## Table of minimum direct gap, volume per atom and formation energy for crystals of space group C2/m

We calculate the minimum direct gap, volume per atom and formation energy of 11 crystals of space group C2/m. We use r2SCAN and run the calculations in VASP. The table below shows the results.

<table>
<tr><th>crystal</th><th>minimum direct gap (eV)</th><th>volume per atom (Å³)</th><th>formation energy (eV/atom)</th></tr>
<tr><td>CdPb3Se4</td><td>1.180</td><td>27.82</td><td>-0.66</td></tr>
<tr><td>TiPtSn2Se8</td><td>0.333</td><td>25.36</td><td>-0.61</td></tr>
<tr><td>Zr2HfTiS8</td><td>0.406</td><td>22.60</td><td>-1.72</td></tr>
<tr><td>AlGaSe3</td><td>0.793</td><td>22.36</td><td>-0.77</td></tr>
<tr><td>LaCO</td><td>3.392</td><td>17.24</td><td>-2.21</td></tr>
<tr><td>NbGaO4</td><td>4.298</td><td>12.49</td><td>-2.61</td></tr>
<tr><td>YSc4InN6</td><td>1.850</td><td>12.22</td><td>-1.77</td></tr>
<tr><td>Sc2O3</td><td>4.471</td><td>12.13</td><td>-3.81</td></tr>
<tr><td>V2Zn2O7</td><td>2.511</td><td>12.12</td><td>-2.25</td></tr>
<tr><td>ScGa2In3N6</td><td>1.962</td><td>11.42</td><td>-0.36</td></tr>
<tr><td>Si3SnO8</td><td>4.286</td><td>8.78</td><td>-2.56</td></tr>
</table>

- As a rule, a larger volume per atom comes with a smaller minimum direct gap. The rule is a tendency, not a law.
- An exception is NbGaO4 against ScGa2In3N6. Its volume per atom is larger (12.49 Å³ against 11.42 Å³), yet its minimum direct gap is larger (4.298 eV against 1.962 eV).
- We see the same break with CdPb3Se4 and Zr2HfTiS8. For CdPb3Se4, the volume per atom is 27.82 Å³ and the minimum direct gap is 1.180 eV. For Zr2HfTiS8, the volume per atom is 22.60 Å³ and the minimum direct gap is 0.406 eV. So CdPb3Se4 has the larger volume per atom, yet its minimum direct gap is larger.
- The 3 crystals that contain selenium have a mean volume per atom of 25.18 Å³. The others have a mean of 13.62 Å³.
- The volume per atom of CdPb3Se4 is 27.82 Å³. This is the largest value here. The smallest value belongs to Si3SnO8, at 8.78 Å³.